This table contains 7 crystals of space group Pm with their formation energy and mean nearest-neighbour distance, calculated with PBE+D3(BJ) in GPAW 26.7.0. The mean atomic mass listed for each crystal follows directly from its formula.

```
crystal      formation energy (eV/atom)  mean atomic mass (u)  mean nearest-neighbour distance (Å)
Ag2PH2Cl                         0.1270                  47.4                                 1.68
W3MoTe7S                        -0.1802                 131.1                                 2.68
GeSnSe3S                        -0.2888                  76.7                                 2.58
TaPtAs2Br2                      -0.3367                 114.3                                 2.58
HfW2MoSe4S4                     -0.8742                  90.5                                 2.46
Mg2CdHgI8                       -1.0114                 114.7                                 2.77
Nb2W2SeS7                       -1.0191                  71.4                                 2.43
```

In most cases, the larger the mean nearest-neighbour distance, the higher the mean atomic mass. One exception: mean nearest-neighbour distance is 2.58 Å for GeSnSe3S and 2.46 Å for HfW2MoSe4S4, while mean atomic mass is 76.7 u for GeSnSe3S and 90.5 u for HfW2MoSe4S4, so the mean atomic mass of GeSnSe3S is lower despite its larger mean nearest-neighbour distance. Of all entries, Mg2CdHgI8 has the largest mean nearest-neighbour distance, at 2.77 Å, and Ag2PH2Cl the smallest, at 1.68 Å.